## Computed formation energy, density and volume per atom across crystals that contain sulfur

None of the values below were measured. The formation energy, density and volume per atom of these 8 crystals that contain sulfur were calculated with PET-MAD-S 1.6 in UPET. The column for mean atomic mass is the exception here: it is read off the formula, not computed.

| crystal | structure | formation energy (eV/atom) | mean atomic mass (u) | density (g/cm³) | volume per atom (Å³) |
|---|---|---|---|---|---|
| Zn3Cd3SeS5 | Pmm2 | −0.68 | 64 | 5.7 | 18.7 |
| Nb2SeS | P-6m2 | −0.89 | 74 | 7.4 | 16.6 |
| K3SI | R3 | −1.44 | 55 | 2.1 | 43.1 |
| Sn5Te3S2 | I4/mmm | −0.29 | 104 | 5.8 | 29.6 |
| CdPb2SeS2 | P3m1 | −0.69 | 112 | 7.3 | 25.3 |
| ZnS | zinc blende | −1.02 | 49 | 4.1 | 19.6 |
| Ge6Te2SeS3 | C2/m | −0.08 | 72 | 5.2 | 23.0 |
| GaAuS2 | C2/m | −0.28 | 83 | 7.6 | 18.2 |

GaAuS2 tops the list for density with 7.6 g/cm³, while K3SI comes last with 2.1 g/cm³. Where the density is higher, the mean atomic mass is mostly higher too. Not every pair fits. With a density of 7.4 g/cm³, Nb2SeS is ahead of Sn5Te3S2 at 5.8 g/cm³, but its mean atomic mass of 74 u is lower than the 104 u of Sn5Te3S2. Roomier packing explains it. In Sn5Te3S2 the volume per atom is 29.6 Å³, while in Nb2SeS it is 16.6 Å³, so Sn5Te3S2 ends up less dense despite its heavier atoms. Although Zn3Cd3SeS5 and Sn5Te3S2 share nearly the same density (5.7 g/cm³ and 5.8 g/cm³), they differ clearly in mean atomic mass, with 64 u and 104 u.